**Density, mean nearest-neighbour distance and density of states near the Fermi level across crystals that contain ruthenium**

The rows hold 12 crystals that contain ruthenium. Their density, mean nearest-neighbour distance and density of states near the Fermi level are calculated values, obtained with r2SCAN in the unnamed plane-wave code. The mean atomic masses need no calculation. The formulas fix them.

```
crystal,density (g/cm³),mean nearest-neighbour distance (Å),mean atomic mass (u),DOS within 0.2 eV of the Fermi level (states/eV per atom)
Co2RuSi6 (P-3m1),5.39,2.286,43,0.316
NiRu2Si6 (I4/mmm),5.58,2.381,48,0.443
BaSrRu2O6 (Amm2),6.87,2.114,52,0.612
Al3CoRhRu (Amm2),7.54,2.508,57,0.233
Fe7Ru (P-6m2),9.84,2.404,61,1.078
VFeRu2 (Heusler),9.68,2.582,77,0.347
Al3PtRhRu (P4mm),9.81,2.566,80,0.202
NbAlRhRu (P4mm),9.25,2.613,81,0.597
NiRhRu2 (P3m1),11.67,2.561,91,1.121
CuAgRu2 (Pmmm),10.96,2.454,93,1.145
Ti2TaNbRu4 (Pmmm),10.68,2.672,97,0.687
TiAgIrRu (P3m1),12.26,2.687,112,1.327
```

The highest density of states near the Fermi level belongs to TiAgIrRu (1.327 states/eV per atom), and the lowest density of states near the Fermi level to Al3PtRhRu (0.202 states/eV per atom). Sort the rows by density of states near the Fermi level, and the density mostly rises along with it. Exceptions exist. Take NiRu2Si6: its density of states near the Fermi level, 0.443 states/eV per atom, is higher than that of Al3PtRhRu, 0.202 states/eV per atom. Yet its density, 5.58 g/cm³, is lower than that of Al3PtRhRu, 9.81 g/cm³. Compare also BaSrRu2O6 and VFeRu2. BaSrRu2O6 has the higher density of states near the Fermi level: 0.612 states/eV per atom, while VFeRu2 has 0.347 states/eV per atom. Its density is nevertheless lower: 6.87 g/cm³, while VFeRu2 has 9.68 g/cm³.